Change in volume per atom and distance to the site's neighbours of point defects in crystals that contain germanium

Here are 10 point defects in crystals that contain germanium. The change in volume per atom and distance to the site's neighbours in each row come from SevenNet-l3i5 calculations run in SevenNet.

| crystal | crystal structure | defect | change in volume (%) | mean distance to neighbours (Å) |
|---|---|---|---|---|
| MgGeAs2 | I-42d | Ni-doped, cell of 32 atoms | −2.0 | 2.31 |
| Nb3Ge | Pm-3n | As-doped, cell of 32 atoms | −0.1 | 2.90 |
| CdGeP2 | I-42d | In-doped, cell of 32 atoms | 0.3 | 2.61 |
| ZnGeSeC | I2_12_12_1 | 12.5% Ga, +3% biaxial strain in the (100) plane | 0.5 | 2.00 |
| Ca2GeO4 | P2_1/c | N-doped, cell of 28 atoms | 0.6 | 1.85 |
| SiGe6 | R-3m | Bi-doped, cell of 42 atoms | 1.7 | 2.73 |
| GeC | P6_3mc | 25% N, −2% biaxial strain in the (0001) plane | 2.1 | 2.01 |
| Si4GeC5 | R3m | Sb-doped, cell of 40 atoms | 2.3 | 2.09 |
| Si2GeC | Cm | 25% N | 5.1 | 2.10 |
| Si4Ge | R-3m | 12.5% Mg | 6.9 | 2.71 |

Knowing the change in volume per atom of a crystal in this table tells us little about its distance to the site's neighbours. The change in volume per atom ranges from −2.0 % for Ni-doped MgGeAs2 up to 6.9 % for Si4Ge with 12.5% Mg.